This table gives calculated band gaps for 10 crystals of space group Pm that contain nitrogen. The method is HSE06@PBE, and the program is GPAW 26.7.0. All calculations start from structures that had been relaxed with PBE. No calculation enters the mean atomic mass, which is fixed by the formula of each crystal.

<table>
<tr><th>crystal</th><th>band gap (eV)</th><th>mean atomic mass (u)</th></tr>
<tr><td>ZrSi5N8</td><td>4.0</td><td>24.55</td></tr>
<tr><td>Al2Ga3InN6</td><td>2.7</td><td>38.50</td></tr>
<tr><td>SiGeSnN4</td><td>2.8</td><td>39.35</td></tr>
<tr><td>Y3Al3In2N8</td><td>2.0</td><td>43.09</td></tr>
<tr><td>HfSi2Ge2SnN8</td><td>3.0</td><td>43.62</td></tr>
<tr><td>YGa3N4</td><td>2.3</td><td>44.26</td></tr>
<tr><td>Al2Ga3In3N8</td><td>2.0</td><td>44.98</td></tr>
<tr><td>AlGa3In2N6</td><td>1.6</td><td>45.82</td></tr>
<tr><td>Al2GaIn5N8</td><td>1.5</td><td>50.62</td></tr>
<tr><td>Hf2GeSn3N8</td><td>1.8</td><td>64.13</td></tr>
</table>

Of all entries, ZrSi5N8 shows the largest band gap and Al2GaIn5N8 the smallest band gap. The mean atomic mass and the band gap tend to move in opposite directions: a higher mean atomic mass usually comes with a smaller band gap. Compare HfSi2Ge2SnN8 with Al2Ga3InN6: a higher mean atomic mass for HfSi2Ge2SnN8 (43.62 u against 38.50 u) comes with a larger band gap (3.0 eV against 2.7 eV). For the band gap, the mean is 3.3 eV over the 3 crystals that contain silicon and 2.0 eV over all others.